We calculated the effective electron mass, minimum optical phonon frequency and maximum zone-centre phonon frequency without LO shift for 12 crystals of two elements with vdW-DF-C09 in SIESTA 5.4.2, and the results are listed below.

```
crystal     structure  electron mass (mₑ)  min. optical phonon at Γ (cm⁻¹)  max. phonon at Γ, no LO shift (cm⁻¹)
AuBr         P4_2/ncm               0.585                               17                                246.21
AuI          P4_2/ncm               0.366                               18                                208.67
CdSb2          Pna2_1               0.113                               23                                196.62
WSe2         P6_3/mmc               0.479                               29                                300.38
WS2          P6_3/mmc               0.505                               31                                435.86
WTe2         P6_3/mmc               0.410                               32                                247.85
ZnS            P6_3mc               0.170                               69                                343.60
NaN3             R-3m               1.549                              128                               2133.62
GaN          wurtzite               0.155                              141                                665.34
Mg3P2           P-3m1               0.332                              171                                342.86
Li2Te    antifluorite               0.358                              258                                319.34
Li2Se    antifluorite               0.376                              283                                370.28
```

If you compare the minimum optical phonon frequency with the effective electron mass, no clear pattern shows up in this table.